The table below lists the change in volume per atom and distance to the site's neighbours of 7 point defects in crystals that contain nitrogen. All values were calculated with BEEF-vdW in VASP.

```
crystal  crystal structure                      defect  change in volume (%)  mean distance to neighbours (Å)
GaN            zinc blende  Te-doped, cell of 32 atoms                  3.93                             2.26
Y4HfN5                I4/m   P-doped, cell of 30 atoms                  3.57                             2.58
Si3N4               P6_3/m  Se-doped, cell of 28 atoms                  3.07                             1.98
MoN               P6_3/mmc  Ag-doped, cell of 32 atoms                  1.66                             2.34
AlN            zinc blende                    6.25% Co                  0.52                             1.97
NbN                WC type  As-doped, cell of 36 atoms                  0.47                             2.39
PtN2                  Pa-3  Ir-doped, cell of 24 atoms                  0.39                             2.09
```

Of all the crystals listed, P-doped Y4HfN5 has the largest distance to the site's neighbours, at 2.58 Å. The smallest value belongs to AlN with 6.25% Co, at 1.97 Å. For this set of crystals, the distance to the site's neighbours does not follow the change in volume per atom in any obvious way.